In the table below, 10 crystals of space group P2/m that contain germanium are listed together with their maximum zone-centre phonon frequency without LO shift, lattice parameter a and lattice parameter b, which were calculated with SevenNet-0 using SevenNet.

```
crystal,"max. phonon at Γ, no LO shift (cm⁻¹)",a (Å),b (Å)
Li2CoGeO4,549.3,5.1279,2.93
Si5Ge,404.3,6.7528,3.89
Ge6SeS5,211.7,6.8224,3.85
WGe2SnO8,758.4,4.6591,3.07
BaLuAl4Ge4,279.6,7.1509,4.31
CaLuAl4Ge4,274.4,6.7764,4.25
ZrGe2SnO8,756.2,4.6912,3.08
Hf2SiGeO8,850.7,4.6120,3.03
Si3Ge,395.6,6.7718,3.91
SiGe2SnO8,829.8,4.4758,2.95
```

Of the crystals listed, Hf2SiGeO8 has the highest maximum zone-centre phonon frequency without LO shift, at 850.7 cm⁻¹, and Ge6SeS5 the lowest, at 211.7 cm⁻¹. A higher maximum zone-centre phonon frequency without LO shift tends to go with a smaller lattice parameter a in this table. This does not hold for BaLuAl4Ge4 and Ge6SeS5. The maximum zone-centre phonon frequency without LO shift of BaLuAl4Ge4 is higher (279.6 cm⁻¹ against 211.7 cm⁻¹), but its lattice parameter a is larger (7.1509 Å against 6.8224 Å). Taken together, the 5 crystals that contain oxygen give a mean maximum zone-centre phonon frequency without LO shift of 748.9 cm⁻¹, the remaining ones a mean of 313.1 cm⁻¹.